The table lists the density of states near the Fermi level and work function of 16 films with (010) faces. We calculate all values with PBE in CP2K. Before computing these values, we optimize the structures with LDA.

```
crystal,crystal structure,film,DOS within 0.2 eV of the Fermi level (states/eV per atom),work function (eV)
Hf2Ti7(010),Amm2,13.6 Å,1.34,4.2
TiVCo2Si2(010),P2_1/m,5.4 Å,1.19,4.7
TiTaW2(010),Cmm2,4.5 Å,1.19,4.6
NbW(010),Cmmm,4.5 Å,1.18,4.5
NbWMo(010),Fmm2,4.5 Å,1.04,4.7
TiSi(010),Cmmm,8.1 Å,0.81,3.6
TiTaGe2(010),Amm2,7.5 Å,0.78,3.8
Al2CoCu(010),Cmmm,9.8 Å,0.78,4.4
NiGe(010),Pnma,3.4 Å,0.76,4.8
TiSi2(010),Fddd,6.1 Å,0.60,4.9
NiPtSi2(010),Pmc2_1,5.7 Å,0.59,4.8
NbWB2(010),Amm2,9.6 Å,0.55,4.4
HfTiN2(010),C2/m,7.7 Å,0.54,3.3
WMoC2S2(010),Cm,3.7 Å,0.51,5.2
NiPdGe2(010),Pmc2_1,11.9 Å,0.45,4.3
WSiGe(010),Cmmm,15.9 Å,0.36,4.4
```

Of all entries, WMoC2S2(010) shows the largest work function, at 5.2 eV, while HfTiN2(010) shows the smallest work function, at 3.3 eV. The entries do not reveal a consistent dependence of the work function on the density of states near the Fermi level. We split the table into the 7 crystals that contain titanium and the others. Their mean work function is 4.2 eV and 4.6 eV, respectively.